### Calculated values of shear modulus, elastic constant C12 and maximum zone-centre phonon frequency without LO shift for crystals that contain tungsten

The table lists 9 crystals that contain tungsten together with their shear modulus, elastic constant C12 and maximum zone-centre phonon frequency without LO shift, calculated with MACE-MPA-0 in MACE.

```
crystal          shear modulus (GPa)  C12 (GPa)  max. phonon at Γ, no LO shift (cm⁻¹)
Co4WMo3 (P-6m2)                   51        262                                 209.5
VWC2 (P-4m2)                      28        164                                 606.0
HfWTe8 (P422)                     23         25                                 150.2
ZrWTe8 (P422)                     26         23                                 175.7
TaW4C5 (P-6m2)                   216        293                                 635.5
MnW3 (Pm-3n)                      79         48                                 144.9
TaWC2 (P4/mmm)                   160        352                                 433.5
TiTaCo9W (P4mm)                  119        169                                 273.8
Co7W3Mo3 (R3m)                   102        168                                 299.2
```

With respect to the maximum zone-centre phonon frequency without LO shift, the extremes are TaW4C5 at 635.5 cm⁻¹ and MnW3 at 144.9 cm⁻¹. The maximum zone-centre phonon frequency without LO shift and the elastic constant C12 tend to rise together across the table. Of VWC2 and Co4WMo3, it is VWC2 that has the higher maximum zone-centre phonon frequency without LO shift (606.0 cm⁻¹, against 209.5 cm⁻¹ for Co4WMo3). Its elastic constant C12, however, is lower: 164 GPa against 262 GPa. Likewise, ZrWTe8 has a higher maximum zone-centre phonon frequency without LO shift than MnW3, at 175.7 cm⁻¹ compared with 144.9 cm⁻¹, but the elastic constant C12 of ZrWTe8 (23 GPa) is lower than that of MnW3 (48 GPa). A mean maximum zone-centre phonon frequency without LO shift of 558.3 cm⁻¹ is found for the 3 crystals that contain carbon, and one of 208.9 cm⁻¹ for the rest.